I ran PBEsol calculations in Quantum ESPRESSO for 9 films with (010) faces, and the table below gives the mean nearest-neighbour distance and electron affinity that came out of them.

```
crystal          crystal structure    film  mean nearest-neighbour distance (Å)  electron affinity (eV)
Li2HfO3(010)                  C2/c   4.5 Å                                2.025                    2.65
YScIn2N4(010)                   Cm   6.6 Å                                2.138                    3.81
Ca2SnO4(010)                  Pbam   9.7 Å                                2.125                    2.48
Zn2NCl(010)                 Pna2_1  10.9 Å                                1.974                    4.15
GaBSO2(010)                   Ima2  18.0 Å                                1.660                    5.03
SiC(010)                        Cm   5.8 Å                                1.652                    4.70
HfO2(010)                   Pca2_1   5.0 Å                                1.996                    3.66
Cu2SnS3(010)                    Cc  11.4 Å                                2.276                    4.84
Al3In2As4P(010)               Imm2   6.2 Å                                2.479                    5.03
```

I looked for a link between the electron affinity and the mean nearest-neighbour distance, but within this table there is none that stands out. The mean electron affinity is 3.46 eV for the 4 crystals that contain oxygen and 4.51 eV for all the others.